# Computed density of states near the Fermi level and work function for films that contain copper

We calculated the density of states near the Fermi level and work function of 7 films that contain copper with WC in SIESTA 5.4.2 and list the results below. All structures were first relaxed with r2SCAN and then used for these calculations.

```
crystal        crystal structure    film  DOS within 0.2 eV of the Fermi level (states/eV per atom)  work function (eV)
AlCu(11-20)                 R-3m   4.1 Å                                                        0.6                4.33
SrCu2Sb2(110)             P4/nmm   4.5 Å                                                        0.4                3.76
Cu3SbSe4(100)              I-42m   8.4 Å                                                        0.7                4.94
Sc3AlCu2(101)             P4/mmm  12.3 Å                                                        0.9                3.02
Al6CuRu2(100)               C2/m   4.2 Å                                                        0.5                3.41
CuAg(11-20)                 R-3m   5.5 Å                                                        0.4                4.16
SrCu2O3(100)                Cmmm   5.9 Å                                                        0.6                3.99
```

Knowing the density of states near the Fermi level of a crystal in this set says little about its work function.